Band gap, lattice parameter a and formation energy of crystals of space group P31m that contain selenium

We consider 17 crystals of space group P31m that contain selenium. Their band gap, lattice parameter a and formation energy were calculated with VASP at the PBEsol level and are listed below.

```
crystal,band gap (eV),a (Å),formation energy (eV/atom)
Zn6SeS5,2.0,6.608,-0.784
Mg3ZnCd2Se3S3,1.6,7.128,-0.984
Mg3Zn2CdSe6,1.5,7.186,-0.914
Zn6Se5S,1.4,6.836,-0.684
Mg3Zn3Te5Se,1.0,7.520,-0.619
Zn6Cd6TeSe2S9,0.9,6.967,-0.638
Mg3Zn6Cd3Se11S,0.9,7.082,-0.759
Cd3SeS2,0.8,7.253,-0.596
Cd6TeSe3S2,0.7,7.432,-0.542
Cd12TeSe2S9,0.4,7.262,-0.575
Zn3Hg3TeSe5,0.0,7.272,-0.372
Zn3Hg3Te5Se,0.0,7.589,-0.260
Cd3Hg3TeSe2S3,0.0,7.416,-0.332
Cd3Hg3Te2SeS3,0.0,7.493,-0.295
Pd3TeSe5,0.0,6.590,-0.341
GaIn2Cu3Se3S3,0.0,6.839,-0.394
Pt3TeSe5,0.0,6.602,-0.403
```

The band gap and the formation energy tend to move in opposite directions: where the band gap is larger, the formation energy is usually lower. Mg3Zn3Te5Se and Mg3Zn6Cd3Se11S form an exception: with band gap values of 1.0 eV and 0.9 eV, the formation energy of Mg3Zn3Te5Se (-0.619 eV/atom) is higher than that of Mg3Zn6Cd3Se11S (-0.759 eV/atom). The highest formation energy is found for Zn3Hg3Te5Se and the lowest for Mg3ZnCd2Se3S3.